For 12 crystals that contain ruthenium, the basal-plane product of resistivity and mean free path and Grüneisen parameter given here were computed at the PBEsol level using VASP 6.6.1.

| crystal | basal-plane product of resistivity and mean free path (×10⁻¹⁶ Ω m²) | Grüneisen parameter at 300 K |
|---|---|---|
| NiRu (P4/mmm) | 4.30 | 2.21 |
| IrRu (P-3m1) | 4.90 | 2.23 |
| Ti2RuMo (P4/mmm) | 6.20 | 1.65 |
| TaRuN (P4/nmm) | 6.59 | 2.15 |
| Co2RuSi3 (P4/mmm) | 7.89 | 2.72 |
| Ti2CuRu (P4/mmm) | 9.29 | 1.87 |
| TiAlNiRu (P4mm) | 12.02 | 1.76 |
| Al3CoNiRu (P4mm) | 12.87 | 1.74 |
| Al3Ru2 (I4/mmm) | 13.61 | 1.71 |
| HfNiRuSi2 (I-4m2) | 15.86 | 1.83 |
| BaRu2As2 (I4/mmm) | 24.40 | 1.28 |
| SrRu2As2 (I4/mmm) | 24.50 | 1.39 |

In general, the basal-plane product of resistivity and mean free path falls as the Grüneisen parameter rises, though not in every case. The trend does not hold for HfNiRuSi2 and Ti2RuMo. Although the Grüneisen parameter of HfNiRuSi2 is larger (1.83 compared with 1.65), its basal-plane product of resistivity and mean free path of 15.86 ×10⁻¹⁶ Ω m² is larger than the 6.20 ×10⁻¹⁶ Ω m² of Ti2RuMo. The Grüneisen parameter is largest for Co2RuSi3 and smallest for BaRu2As2, with values of 2.72 and 1.28 respectively.